Computed density and volume per atom of crystals of two elements

VASP 6.6.1 calculations at the PBE level provide the density and volume per atom listed here for 11 crystals of two elements. No calculation is involved in the mean atomic mass, which is taken from the formula.

```
crystal          density (g/cm³)  volume per atom (Å³)  mean atomic mass (u)
Al4P (P6/mmm)              1.760                 26.21                    28
MgB (P4/mmm)               2.413                 12.08                    18
TiAl5 (P2/m)               3.081                 16.42                    30
CsV (CsCl type)            3.518                 43.39                    92
WSi4 (Im-3m)               5.501                 17.88                    59
As5S (P-62m)               5.616                 20.04                    68
Sn2As (P-31m)              5.857                 29.52                   104
Sr3Os (P4/mmm)             5.990                 31.40                   113
WSi4 (Ccce)                6.624                 14.85                    59
Bi2Te5 (P6/mmm)            6.964                 35.97                   151
CuMo7 (P-6m2)              9.795                 15.58                    92
```

The highest density in the table belongs to CuMo7 (9.795 g/cm³), the lowest to Al4P (1.760 g/cm³). The table shows a tendency for a higher mean atomic mass to go along with a higher density. One exception is CsV: its mean atomic mass is higher than that of WSi4 (Ccce) (92 u against 59 u), yet its density is lower (3.518 g/cm³ against 6.624 g/cm³). Although the atoms of CsV are heavier, it is the less dense of the two because they take up more room, with a volume per atom of 43.39 Å³ against 14.85 Å³ for WSi4 (Ccce). Since density is the mean atomic mass divided by the volume per atom, this accounts for the difference.